# Comparing minimum direct gaps across crystals that contain nitrogen

Here we have calculated the minimum direct gaps for 17 crystals that contain nitrogen, using AM05 as the method and Quantum ESPRESSO as the program, and collected the results in a table. It is important to know that the atomic positions and cell shapes came from an earlier relaxation with r2SCAN. One column needs no calculation at all: the mean atomic mass comes straight from the formula of each crystal.

| crystal | structure | mean atomic mass (u) | minimum direct gap (eV) |
|---|---|---|---|
| Sc5InN6 | C2/m | 35.30 | 0.47 |
| Y3Sc2AlN6 | Cm | 38.97 | 0.47 |
| Al5In3N8 | P3m1 | 36.96 | 0.49 |
| Y3Sc2InN6 | Cm | 46.29 | 0.56 |
| Sc4AlN5 | Immm | 27.68 | 0.73 |
| AlIn2N3 | Immm | 49.77 | 1.04 |
| Y2AlN3 | Immm | 41.14 | 1.08 |
| TaCd2N3 | C2/m | 74.63 | 1.15 |
| Sc2AlIn2N5 | R3m | 41.66 | 1.49 |
| Sc2AlN3 | Immm | 26.49 | 1.52 |
| La3GeN3O2 | Fmm2 | 62.60 | 2.02 |
| Sc2Ga2InN5 | R3m | 41.42 | 2.03 |
| TaZn2N3 | Cmc2_1 | 58.96 | 2.36 |
| Zr3Si3N8 | R3 | 33.57 | 2.39 |
| Hf3Si3N8 | R3 | 52.27 | 2.73 |
| Zr3Hf3N4O6 | Cm | 60.07 | 2.93 |
| P3N5 | Imm2 | 20.37 | 3.23 |

Two crystals can be alike in one property and quite different in another. TaZn2N3 and Zr3Si3N8 have nearly the same minimum direct gap, 2.36 eV and 2.39 eV, but their mean atomic mass differs clearly, at 58.96 u and 33.57 u. It is worth checking whether the minimum direct gap and the mean atomic mass are related, but in this table there is no clear connection between them.